The following table gives calculated values for 15 crystals of space group P-3m1: the density of states near the Fermi level and Fermi velocity, obtained with r2SCAN in GPAW 26.7.0. The geometry of each crystal was taken from a previous relaxation with PBE. The mean atomic mass is simply worked out from the formula, not obtained from the calculations.

| crystal | mean atomic mass (u) | DOS within 0.2 eV of the Fermi level (states/eV per atom) | mean Fermi velocity (×10⁵ m/s) |
|---|---|---|---|
| TiCrTe2 | 88.77 | 0.804 | 2.632 |
| TiCrS2 | 41.00 | 0.419 | 3.111 |
| FeMoP2 | 53.44 | 0.588 | 3.140 |
| ZrMoN2 | 53.80 | 0.307 | 3.588 |
| TiMoN2 | 42.96 | 0.297 | 3.741 |
| HfMoP2 | 84.10 | 0.389 | 3.944 |
| MnCrSe2 | 66.22 | 0.572 | 3.987 |
| MnMoP2 | 53.21 | 0.470 | 4.027 |
| CoMoP2 | 54.21 | 0.523 | 4.112 |
| SiSn | 73.40 | 0.252 | 4.289 |
| NiRuBi2 | 144.43 | 0.655 | 5.380 |
| NiAuBi2 | 168.41 | 0.453 | 6.397 |
| NiPdBi2 | 145.77 | 0.581 | 6.616 |
| ZnPtSn2 | 124.47 | 0.388 | 9.363 |
| CuAu2 | 152.50 | 0.274 | 12.035 |

As a tendency, a higher Fermi velocity goes with a higher mean atomic mass. A few crystals may depart from it. Compare MnMoP2 with TiCrTe2: the Fermi velocity is higher for MnMoP2 (4.027 ×10⁵ m/s) than for TiCrTe2 (2.632 ×10⁵ m/s), while the mean atomic mass of MnMoP2 (53.21 u) is lower than that of TiCrTe2 (88.77 u). This is an exception to the tendency.